Table of density and lattice parameter a, crystals with the rock-salt structure that contain selenium

Calculated values of density and lattice parameter a follow for 8 crystals with the rock-salt structure that contain selenium. Method: WC. Program: SIESTA 5.4.2.

```
crystal  density (g/cm³)   a (Å)
SrSe                 4.6  6.2089
PbSe                 8.2  6.1393
SnSe                 6.1  5.9986
InSe                 6.4  5.8684
GeSe                 5.7  5.6269
CdSe                 7.1  5.6234
ScSe                 5.1  5.4324
ZnSe                 6.4  5.3245
```

PbSe has the highest density in the table, at 8.2 g/cm³. SrSe has the lowest, at 4.6 g/cm³. No clear link between the lattice parameter a and the density appears in these results. Moving down the group in GeSe 5.7 g/cm³, SnSe 6.1 g/cm³, PbSe 8.2 g/cm³, the density increases every time.